### Crystals that contain gold: formation energies

Quantum ESPRESSO 7.5 calculations at the PBE+D3(BJ) level were carried out for 14 crystals that contain gold, and the resulting formation energies are tabulated below. Unlike the other values, the mean atomic mass follows from the chemical formula.

| crystal | structure | formation energy (eV/atom) | mean atomic mass (u) |
|---|---|---|---|
| AuHg3SO | Pmm2 | -0.0213 | 141.1 |
| AuBiSe2 | P3m1 | 0.0388 | 141.0 |
| In3Au | P6_3/mmc | -0.0067 | 135.4 |
| In5Ag4Au3 | P3m1 | 0.0432 | 133.0 |
| Ag3Au | P6_3/mmc | -0.0354 | 130.1 |
| AuBiO2 | P4mm | -0.3485 | 109.5 |
| CuAuICl | Pmm2 | -0.1027 | 105.7 |
| Ga3Au | P6_3/mmc | -0.0274 | 101.5 |
| Zn3Au | Cu3Au type | -0.1250 | 98.3 |
| InAuNCl | R3m | 0.2567 | 90.3 |
| GaAuS2 | R3m | -0.3050 | 82.7 |
| Mg3Au | P6_3/mmc | -0.3783 | 67.5 |
| AuSO3 | P2_1/m | -0.3859 | 55.4 |
| Li3AuH4O4 | Cm | -1.2775 | 23.8 |

Crystals with a higher mean atomic mass tend to have a higher formation energy as well. Against this trend, the formation energy of Ag3Au (-0.0354 eV/atom) is lower than that of InAuNCl (0.2567 eV/atom), even though the mean atomic mass of Ag3Au (130.1 u) is higher than that of InAuNCl (90.3 u). Among the crystals listed, InAuNCl has the highest formation energy, at 0.2567 eV/atom, and Li3AuH4O4 the lowest, at -1.2775 eV/atom. Such calculations give no indication of whether every one of these crystals can be made, and some of them exist only on paper.